## Crystals that contain magnesium: calculated band gap and formation energy

Using r2SCAN in VASP 6.6.1, we computed the band gap and formation energy of 9 crystals that contain magnesium. The table summarizes what came out.

```
crystal    structure  band gap (eV)  formation energy (eV/atom)
MgCd3Cu8       P-4m2           0.00                      -0.036
Mg8SiGe3       Pm-3m           0.37                      -0.310
Mg2PtSn     P6_3/mmc           0.00                      -0.605
MgMoN2          P3m1           0.00                      -0.706
Mg2HgTe2S       P3m1           1.07                      -0.845
MgTe        wurtzite           3.16                      -1.058
MgCd2CoO4       P3m1           0.00                      -1.556
MgZn4O5        I-4m2           1.54                      -1.904
Mg4ZrHfO8       C2/m           4.57                      -3.318
```

Sorting by formation energy and by band gap gives broadly opposite orders, since crystals with a higher formation energy tend to have a smaller band gap. Mg8SiGe3 and MgCd2CoO4 go against this tendency. The formation energy of Mg8SiGe3 (-0.310 eV/atom) is higher than that of MgCd2CoO4 (-1.556 eV/atom), yet its band gap (0.37 eV) is larger than the band gap of MgCd2CoO4 (0.00 eV).